We report the maximum atomic spin moment and maximum gap near the Fermi level of 10 point defects in crystals that contain oxygen. The values were obtained from PBEsol calculations in VASP 6.6.1.

```
crystal    crystal structure                            defect  max. spin moment of an atom (μB)  max. gap near the Fermi level (eV)
MnP2O6                 P-31m        Cl-doped, cell of 27 atoms                              4.49                               1.214
Cs2NaAsO4             P2_1/m      As vacancy, cell of 31 atoms                              1.21                               1.019
ZrO2                P4_2/mnm      Zr vacancy, cell of 23 atoms                              0.88                               2.117
BiVO4                 I4_1/a        Si-doped, cell of 24 atoms                              0.65                               1.476
LaYO3                  P-3m1                           16.7% N                              0.46                               3.354
ScInO3              P6_3/mmc      Sc vacancy, cell of 29 atoms                              0.41                               1.885
ZnGeO3                   R-3      Ge vacancy, cell of 39 atoms                              0.39                               1.992
YNbO4                   P2/c  Y interstitial, cell of 25 atoms                              0.32                               2.623
ScGa2InO6                 R3        Hg-doped, cell of 40 atoms                              0.15                               2.167
HfCdAs2O8              I-4m2        Si-doped, cell of 36 atoms                              0.14                               2.757
```

Cl-doped MnP2O6 shows the largest maximum atomic spin moment, 4.49 μB. At the other end, Si-doped HfCdAs2O8 has the smallest maximum atomic spin moment, 0.14 μB. Crystals with a larger maximum atomic spin moment tend to have a smaller maximum gap near the Fermi level. LaYO3 with 16.7% N and Hg-doped ScGa2InO6 run against this tendency. LaYO3 with 16.7% N has the larger maximum atomic spin moment of the two (0.46 μB against 0.15 μB), yet its maximum gap near the Fermi level is larger (3.354 eV against 2.167 eV). The comparison of the Zr vacancy in ZrO2 with the Sc vacancy in ScInO3 also departs from the tendency. The maximum atomic spin moment is 0.88 μB for the Zr vacancy in ZrO2 and 0.41 μB for the Sc vacancy in ScInO3, so it is larger for the Zr vacancy in ZrO2. The maximum gap near the Fermi level of the Zr vacancy in ZrO2, 2.117 eV, is nonetheless larger than the 1.885 eV obtained for the Sc vacancy in ScInO3.